For 8 crystals that contain calcium, mean nearest-neighbour distance and density were calculated with PBEsol in the unnamed plane-wave code. The table sums up what came out. Mean atomic mass is listed for reference only. It comes from the formula, not from the calculations.

```json
[
  {"crystal": "Ba2CaTi4PbO12", "structure": "Fmm2", "mean atomic mass (u)": 45.27, "mean nearest-neighbour distance (Å)": 2.021, "density (g/cm³)": 6.12},
  {"crystal": "CaCdO2", "structure": "P4/mmm", "mean atomic mass (u)": 46.12, "mean nearest-neighbour distance (Å)": 2.358, "density (g/cm³)": 5.81},
  {"crystal": "CaCdO2", "structure": "P4/nmm", "mean atomic mass (u)": 46.12, "mean nearest-neighbour distance (Å)": 2.321, "density (g/cm³)": 5.81},
  {"crystal": "Ca2ZrSnO6", "structure": "Pmm2", "mean atomic mass (u)": 38.61, "mean nearest-neighbour distance (Å)": 2.070, "density (g/cm³)": 4.71},
  {"crystal": "SrCa5V4O14", "structure": "Amm2", "mean atomic mass (u)": 29.82, "mean nearest-neighbour distance (Å)": 2.018, "density (g/cm³)": 4.36},
  {"crystal": "CaCdC2O6", "structure": "R-3", "mean atomic mass (u)": 27.25, "mean nearest-neighbour distance (Å)": 1.496, "density (g/cm³)": 3.84},
  {"crystal": "CaZnC2O6", "structure": "R-3", "mean atomic mass (u)": 22.55, "mean nearest-neighbour distance (Å)": 1.477, "density (g/cm³)": 3.52},
  {"crystal": "CaMgC2O6", "structure": "R-3", "mean atomic mass (u)": 18.44, "mean nearest-neighbour distance (Å)": 1.476, "density (g/cm³)": 2.88}
]
```

CaCdO2 (P4/mmm) comes out on top for mean nearest-neighbour distance with 2.358 Å, while CaMgC2O6 sits at the bottom with 1.476 Å. In most cases a higher mean atomic mass goes along with a larger mean nearest-neighbour distance. Ba2CaTi4PbO12 goes against this: its mean atomic mass is higher than that of Ca2ZrSnO6 (45.27 u against 38.61 u), yet its mean nearest-neighbour distance is smaller (2.021 Å against 2.070 Å).